This table lists density, shear modulus and formation energy for 9 crystals that contain magnesium, all calculated with PET-OMat-S in UPET.

```
crystal,structure,density (g/cm³),shear modulus (GPa),formation energy (eV/atom)
Mg2PCl,P-6m2,2.1,16,-1.004
Mg6SiSn2,Immm,3.1,30,-0.161
MgTiSb2S6,R3,3.7,16,-0.749
MgVAsP,P-3m1,4.4,38,-0.420
Li2Mg4NiPt,R-3m,4.7,31,-0.378
MgZnCd2Te3Se,Pmm2,5.0,15,-0.614
MgZnCd3Te4Se,C222,5.1,15,-0.572
La3Mg3Ga2Tl,P-6,5.7,29,-0.438
Mg2ReB6,P6/mmm,6.0,139,-0.078
```

Roughly speaking, crystals with a higher shear modulus tend to have a higher formation energy too. It doesn't hold for Mg2PCl compared with MgZnCd2Te3Se. Its shear modulus is higher (16 GPa against 15 GPa), yet its formation energy, at -1.004 eV/atom, is lower than that of MgZnCd2Te3Se, at -0.614 eV/atom.